Crystals of space group I-4: calculated density, mean nearest-neighbour distance and formation energy

For 11 crystals of space group I-4 I computed the density, mean nearest-neighbour distance and formation energy with PET-OMat-S. The calculations were carried out in UPET 0.3.1, and the table summarizes the results. The mean atomic mass column requires no calculation, as it is determined by the formula of each crystal.

```
crystal,density (g/cm³),mean nearest-neighbour distance (Å),formation energy (eV/atom),mean atomic mass (u)
Cd2SiGeAs4,5.07,2.48,-0.0945,78.15
AlGaCu2S4,3.87,2.29,-0.6992,44.00
Al5SbP4,2.82,2.41,-0.5063,38.06
BeCu2GeSe4,5.23,2.32,-0.3797,65.58
ZnAg2SiTe4,5.54,2.64,-0.1963,102.45
Si4Ge5Sn,4.24,2.45,0.0414,59.42
InCdAgSiSe4,4.76,2.66,-0.2560,84.88
BeAg2SnS4,4.53,2.28,-0.4538,58.96
Si9Pb,3.48,2.40,0.1158,46.00
LiAl2AgTe4,4.55,2.69,-0.5499,84.90
Al2CuAgTe4,5.15,2.65,-0.3506,91.97
```

Crystals with a larger mean nearest-neighbour distance tend to have a higher mean atomic mass as well, although the trend is not strict. The trend breaks down for Al5SbP4 relative to BeAg2SnS4. Its mean nearest-neighbour distance is larger, at 2.41 Å against 2.28 Å, but its mean atomic mass is lower, at 38.06 u against 58.96 u. The comparison of InCdAgSiSe4 with ZnAg2SiTe4 runs against the tendency too: the mean nearest-neighbour distance is larger for InCdAgSiSe4 (2.66 Å) than for ZnAg2SiTe4 (2.64 Å), but the mean atomic mass of InCdAgSiSe4 (84.88 u) is lower than the 102.45 u I calculate for ZnAg2SiTe4. At 2.69 Å, the mean nearest-neighbour distance of LiAl2AgTe4 is the largest in the table. The smallest mean nearest-neighbour distance, 2.28 Å, belongs to BeAg2SnS4. The calculations do not indicate which of these crystals can be synthesized, and some of them are purely hypothetical.